The table below lists the surface energy and mean nearest-neighbour distance of 8 films that contain scandium. All values were calculated with PET-OMat-S in UPET.

```
crystal          crystal structure    film  surface energy (J/m²)  mean nearest-neighbour distance (Å)
ScVC2(11-20)                  R-3m   7.7 Å                   2.40                                2.055
Sc4AlN5(100)                  C2/m  18.0 Å                   3.05                                2.123
Sc2AlIn2N5(100)               C2/m   9.1 Å                   2.21                                2.134
Sc3Ga2N5(001)                 C2/m  19.7 Å                   1.70                                2.085
ScAuGe(110)           half-Heusler   8.9 Å                   1.30                                2.677
Sc5InN6(100)                  C2/m   4.8 Å                   2.85                                2.122
Sc3AlInN5(010)                Imm2   6.8 Å                   0.96                                2.180
ScGe(010)                     Cmcm  10.0 Å                   0.91                                2.754
```

Crystals with a higher surface energy tended to have a smaller mean nearest-neighbour distance. The trend was broken by Sc4AlN5(100) and ScVC2(11-20): although the surface energy of Sc4AlN5(100) (3.05 J/m²) was higher than that of ScVC2(11-20) (2.40 J/m²), its mean nearest-neighbour distance (2.123 Å) was larger than that of ScVC2(11-20) (2.055 Å). The surface energy ranged from 0.91 J/m² for ScGe(010) to 3.05 J/m² for Sc4AlN5(100).